# Computed mean nearest-neighbour distance and density of crystals of two elements

For 10 crystals of two elements, the mean nearest-neighbour distance and density given below were calculated with PBEsol using Quantum ESPRESSO 7.5. Only the mean atomic mass is taken from the formula. The other values are calculated.

| crystal | structure | mean nearest-neighbour distance (Å) | density (g/cm³) | mean atomic mass (u) |
|---|---|---|---|---|
| CrC | rock salt | 2.0120 | 6.5 | 32.00 |
| PdP2 | Pa-3 | 2.2506 | 6.0 | 56.12 |
| Cu3As | Pm-3n | 2.4072 | 8.6 | 66.39 |
| SnN | rock salt | 2.4182 | 7.8 | 66.36 |
| TiTc | CsCl type | 2.6557 | 8.4 | 72.43 |
| AgRu | NiAs type | 2.7067 | 11.7 | 104.47 |
| NbW3 | R-3m | 2.7469 | 16.7 | 161.11 |
| GeSe | rock salt | 2.7795 | 5.9 | 75.80 |
| In2Pb | antifluorite | 3.1273 | 7.7 | 145.61 |
| In2Hg | I4/mmm | 3.1623 | 9.7 | 143.41 |

Comparing any two crystals, the one with the larger mean nearest-neighbour distance usually has the higher mean atomic mass too. For In2Hg and NbW3, the mean nearest-neighbour distance is 3.1623 Å and 2.7469 Å, and the mean atomic mass is 143.41 u and 161.11 u. Here the crystal with the larger mean nearest-neighbour distance has the lower mean atomic mass, against the tendency.

Among these crystals, CrC has the smallest mean nearest-neighbour distance, 2.0120 Å, while that of In2Hg is largest, 3.1623 Å. Although the mean nearest-neighbour distance of AgRu (2.7067 Å) is close to that of NbW3 (2.7469 Å), their mean atomic masses differ clearly: 104.47 u against 161.11 u.